Let's look at 10 point defects in crystals that contain oxygen. We use SIESTA with AM05 to calculate their maximum atomic spin moment and maximum gap near the Fermi level, and the table sums them up. We take the crystal structures as relaxed beforehand with PBE, and compute everything here on top of them.

```
crystal    crystal structure                                      defect  max. spin moment of an atom (μB)  max. gap near the Fermi level (eV)
MgSiO3                   R32                Mg vacancy, cell of 39 atoms                               0.4                                4.41
HfO2                  Pca2_1                Hf vacancy, cell of 23 atoms                               0.8                                3.91
YAlO3                   Imma                  Ti-doped, cell of 40 atoms                               0.9                                3.00
Na2TaNbO6                 R3           Ta interstitial, cell of 41 atoms                               0.6                                2.46
Ca3SiO5                  R3m                  Cu-doped, cell of 27 atoms                               0.5                                2.43
Al2GaInO6                 R3  Al vacancy (site 2 of 2), cell of 39 atoms                               0.4                                2.41
Na5ReO6                 C2/m  Na vacancy (site 1 of 3), cell of 35 atoms                               0.1                                2.16
TiO2                    C2/m  Ti vacancy (6-fold site), cell of 35 atoms                               0.8                                2.13
AlInCdO4                 R3m                Cd vacancy, cell of 27 atoms                               0.4                                1.09
BiFeO3                   R3c                  Pb-doped, cell of 30 atoms                               3.6                                0.28
```

Of all these crystals, the Na vacancy in Na5ReO6 shows the smallest maximum atomic spin moment at 0.1 μB, while Pb-doped BiFeO3 reaches 3.6 μB, the largest maximum atomic spin moment here. Maximum gap near the Fermi level goes up and down with no clear relation to maximum atomic spin moment in these crystals.